Values of change in volume per atom and distance to the site's neighbours for point defects in crystals that contain fluorine

Here you'll find 13 point defects in crystals that contain fluorine. For each, the change in volume per atom and distance to the site's neighbours were calculated with MACE-MPA-0 in MACE.

| crystal | crystal structure | defect | change in volume (%) | mean distance to neighbours (Å) |
|---|---|---|---|---|
| BaSrCl2F2 | Imma | Se-doped, cell of 24 atoms | 1.34 | 3.290 |
| TiInF4 | P-43m | Pb-doped, cell of 24 atoms | 11.57 | 3.279 |
| SrCa3F8 | Pm-3m | 6.25% O | 0.28 | 2.680 |
| CaClF | P4/nmm | Sr-doped, cell of 24 atoms | 2.54 | 2.500 |
| CaF2 | fluorite | Hf-doped, cell of 24 atoms | 0.13 | 2.250 |
| ZnF2 | rutile | 12.5% Ag, +1.6% biaxial strain in the (001) plane | 2.07 | 2.249 |
| BaFeF4 | Cmc2_1 | Cu-doped, cell of 24 atoms | -0.74 | 2.186 |
| YScF6 | Fm-3m | Zr-doped, cell of 32 atoms | -0.56 | 2.103 |
| Na2LiF3 | P-3m1 | Mg-doped, cell of 24 atoms | 0.12 | 2.081 |
| NiF2 | P4_2/mnm | Fe-doped, cell of 24 atoms | 1.48 | 2.065 |
| ZrSeF2 | P4/mmm | Ti-doped, cell of 32 atoms | -2.45 | 2.021 |
| InCuF4 | C2/m | Ti-doped, cell of 30 atoms | -1.09 | 1.979 |
| Cu2NF | P-4m2 | 12.5% C | -0.50 | 1.898 |

On the whole, a larger change in volume per atom goes along with a larger distance to the site's neighbours in this table. Sr-doped CaClF and Se-doped BaSrCl2F2 go against the trend. With 2.54 % against 1.34 %, Sr-doped CaClF has the larger change in volume per atom, yet its distance to the site's neighbours of 2.500 Å is smaller than the 3.290 Å of Se-doped BaSrCl2F2. ZnF2 with 12.5% Ag breaks the pattern too when set against SrCa3F8 with 6.25% O. Its change in volume per atom is larger (2.07 % compared with 0.28 %), but the distance to the site's neighbours of ZnF2 with 12.5% Ag (2.249 Å) is smaller than that of SrCa3F8 with 6.25% O (2.680 Å).